We calculated the maximum zone-centre phonon frequency without LO shift, density and mean nearest-neighbour distance for 7 crystals of space group Cmcm using r2SCAN in VASP 6.6.1, and the results are gathered in the table.

```
crystal  max. phonon at Γ, no LO shift (cm⁻¹)  density (g/cm³)  mean nearest-neighbour distance (Å)
YAg                                     146.5              6.6                               3.0208
TiSi2                                   475.7              4.1                               2.4889
MoSi2                                   360.0              6.2                               2.5799
VInO4                                   948.7              4.7                               1.7810
Sn                                      205.0              5.2                               2.8279
VGa                                     318.7              7.2                               2.5283
CuAgS                                   304.2              6.1                               2.3170
```

The mean nearest-neighbour distance spans a range from 1.7810 Å for VInO4 up to 3.0208 Å for YAg, which mark the smallest and largest values in the set. Crystals with a higher maximum zone-centre phonon frequency without LO shift tend to have a smaller mean nearest-neighbour distance, though the trend has exceptions. A case that breaks the pattern is MoSi2. Its maximum zone-centre phonon frequency without LO shift of 360.0 cm⁻¹ is higher than the 304.2 cm⁻¹ of CuAgS, and yet its mean nearest-neighbour distance, at 2.5799 Å, is larger than the 2.3170 Å of CuAgS.